# Table: band gaps for crystals of space group Pbca

We calculate band gaps for 7 crystals of space group Pbca with LDA, using VASP 6.6.1, and list them below. All structures were relaxed with r2SCAN before these calculations. The calculations do not produce the mean atomic mass. The formula determines it.

```
crystal,mean atomic mass (u),band gap (eV)
HfO2,70.2,4.2
ZnSb,93.6,0.0
ZnAs,70.2,0.2
NbO2,41.6,0.0
ZrO2,41.1,3.7
SnO2,50.2,1.3
NbBi2O6,67.4,0.0
```

In this set, band gaps do not follow mean atomic masses in any clear way. The band gap of NbO2, 0.0 eV, differs clearly from that of ZrO2, 3.7 eV, although their mean atomic masses are close (41.6 u and 41.1 u).

Measured band gaps are usually larger than those calculated with LDA.